### Worked example on films with (10-10) faces: mean nearest-neighbour distance and surface energy

The values in the table were not taken from experiment but calculated with CHGNet 0.3.0 in the chgnet package: they gave the mean nearest-neighbour distance and surface energy of 7 films with (10-10) faces.

```json
[
  {"crystal": "MgZnSe2(10-10)", "crystal structure": "P6_3mc", "film": "3.6 Å", "mean nearest-neighbour distance (Å)": 2.434, "surface energy (J/m²)": 0.2},
  {"crystal": "CrSe(10-10)", "crystal structure": "NiAs type", "film": "6.5 Å", "mean nearest-neighbour distance (Å)": 2.604, "surface energy (J/m²)": 0.3},
  {"crystal": "Zn(10-10)", "crystal structure": "hcp", "film": "9.1 Å", "mean nearest-neighbour distance (Å)": 2.663, "surface energy (J/m²)": 0.4},
  {"crystal": "VP(10-10)", "crystal structure": "NiAs type", "film": "13.6 Å", "mean nearest-neighbour distance (Å)": 2.361, "surface energy (J/m²)": 0.7},
  {"crystal": "AlN(10-10)", "crystal structure": "P6_3/mmc", "film": "11.5 Å", "mean nearest-neighbour distance (Å)": 1.886, "surface energy (J/m²)": 1.4},
  {"crystal": "ZrHfN2(10-10)", "crystal structure": "R-3m", "film": "3.7 Å", "mean nearest-neighbour distance (Å)": 2.132, "surface energy (J/m²)": 1.4},
  {"crystal": "Ta2N(10-10)", "crystal structure": "P-31m", "film": "9.1 Å", "mean nearest-neighbour distance (Å)": 2.118, "surface energy (J/m²)": 1.6}
]
```

Of all entries, Zn(10-10) had the largest mean nearest-neighbour distance (2.663 Å) and AlN(10-10) the smallest mean nearest-neighbour distance (1.886 Å). Crystals with a higher surface energy mostly had a smaller mean nearest-neighbour distance, though the tendency was not strict. Comparing Zn(10-10) with MgZnSe2(10-10) gave a counterexample. The surface energy of Zn(10-10), 0.4 J/m², was higher than that of MgZnSe2(10-10), 0.2 J/m², whereas its mean nearest-neighbour distance, 2.663 Å, was larger than the 2.434 Å found for MgZnSe2(10-10).